Crystals of two elements: basal-plane product of resistivity and mean free path, volume per atom and maximum atomic spin moment

Here are 8 crystals of two elements with their basal-plane product of resistivity and mean free path, volume per atom and maximum atomic spin moment. The values come from PBEsol calculations run in VASP.

```
crystal  structure  basal-plane product of resistivity and mean free path (×10⁻¹⁶ Ω m²)  volume per atom (Å³)  max. spin moment of an atom (μB)
Al3Co2        R-3m                                                                  9.2                 12.75                             0.573
CoCu        P4/mmm                                                                  5.9                 10.90                             1.616
CoRu        P4/nmm                                                                  3.8                 11.88                             1.242
Co4Ir       I4/mmm                                                                  5.0                 11.19                             1.642
FeAg        P4/mmm                                                                  6.9                 14.20                             2.799
AlCo          P3m1                                                                  8.4                 12.48                             1.215
TiAg      I4_1/amd                                                                 13.3                 16.58                             1.014
CoIr       WC type                                                                  6.2                 12.47                             1.497
```

TiAg has the largest basal-plane product of resistivity and mean free path in the table at 13.3 ×10⁻¹⁶ Ω m², and CoRu the smallest at 3.8 ×10⁻¹⁶ Ω m². Crystals with a larger volume per atom mostly have a larger basal-plane product of resistivity and mean free path as well, though not in every case. CoRu and CoCu go against this. CoRu has the larger volume per atom of the two (11.88 Å³ against 10.90 Å³), yet its basal-plane product of resistivity and mean free path is smaller: 3.8 ×10⁻¹⁶ Ω m² against 5.9 ×10⁻¹⁶ Ω m².